# Films that contain mercury and their ionisation energy, mean nearest-neighbour distance, surface energy and minimum direct gap

The following table gathers calculated ionisation energy, mean nearest-neighbour distance, surface energy and minimum direct gap for 7 films that contain mercury. The calculations were performed in VASP at the PBEsol level.

| crystal | crystal structure | film | ionisation energy (eV) | mean nearest-neighbour distance (Å) | surface energy (J/m²) | minimum direct gap (eV) |
|---|---|---|---|---|---|---|
| Hg2SeS(010) | Cm | 6.4 Å | 5.7 | 2.523 | 0.193 | 1.21 |
| MgHg4S5(100) | I-4m2 | 4.1 Å | 5.6 | 2.440 | 0.248 | 1.35 |
| ZnHgSe2(11-20) | R3m | 6.2 Å | 5.5 | 2.457 | 0.279 | 1.16 |
| Mg2ZnHgSe4(010) | Cm | 6.3 Å | 5.9 | 2.482 | 0.368 | 1.98 |
| Na4HgP2(11-20) | R-3m | 7.5 Å | 3.5 | 2.623 | 0.422 | 0.47 |
| MgHgO2(11-20) | P3m1 | 6.7 Å | 6.3 | 1.987 | 0.439 | 1.57 |
| AlGaHgO4(11-20) | R3m | 6.3 Å | 6.5 | 1.880 | 0.568 | 1.72 |

The minimum direct gap ranges from 0.47 eV for Na4HgP2(11-20) to 1.98 eV for Mg2ZnHgSe4(010). A higher ionisation energy tends to accompany a larger minimum direct gap in this table. Compare Hg2SeS(010) with MgHg4S5(100). With 5.7 eV against 5.6 eV, Hg2SeS(010) has a higher ionisation energy, yet its minimum direct gap of 1.21 eV is smaller than the 1.35 eV of MgHg4S5(100). A mean minimum direct gap of 1.63 eV is found for the 3 crystals that contain magnesium, and one of 1.14 eV for the remaining crystals.